**Fermi velocity and density of states near the Fermi level of crystals that contain copper**

What this table holds is the Fermi velocity and density of states near the Fermi level of 15 crystals that contain copper. None of it is measured: every value comes from WC calculations run in Elk 10.4.9. All crystal structures had been relaxed with PBE before these calculations were run.

| crystal | mean Fermi velocity (×10⁵ m/s) | DOS within 0.2 eV of the Fermi level (states/eV per atom) |
|---|---|---|
| Ni3Cu (Pmmm) | 1.93 | 1.457 |
| CuPd3 (Pmmm) | 2.28 | 1.445 |
| CuRu (P4/mmm) | 3.61 | 1.442 |
| CuPt3 (Pmmm) | 2.65 | 1.391 |
| CuRh3 (Pmmm) | 2.72 | 1.352 |
| TaAl2Cu (I4/mmm) | 2.71 | 1.115 |
| TaCu (P4/mmm) | 4.66 | 0.882 |
| CuPt (R-3m) | 7.14 | 0.444 |
| CuSn (CsCl type) | 12.08 | 0.403 |
| InCu (CsCl type) | 10.90 | 0.402 |
| CuSn (P4/mmm) | 11.94 | 0.397 |
| AlCu (P4/mmm) | 9.64 | 0.341 |
| Cu3Ge (Cu3Au type) | 9.53 | 0.331 |
| AlCu3 (Fm-3m) | 11.69 | 0.273 |
| Li2CuGe (F-43m) | 9.10 | 0.269 |

Of all the crystals here, the density of states near the Fermi level is highest for Ni3Cu (1.457 states/eV per atom) and lowest for Li2CuGe (0.269 states/eV per atom). On the whole, the higher the density of states near the Fermi level, the lower the Fermi velocity, as a rule rather than without fail. The tendency does not hold for every pair. CuSn (CsCl type) has the higher density of states near the Fermi level (0.403 states/eV per atom against 0.269 states/eV per atom for Li2CuGe), yet its Fermi velocity of 12.08 ×10⁵ m/s is higher than that of Li2CuGe, at 9.10 ×10⁵ m/s.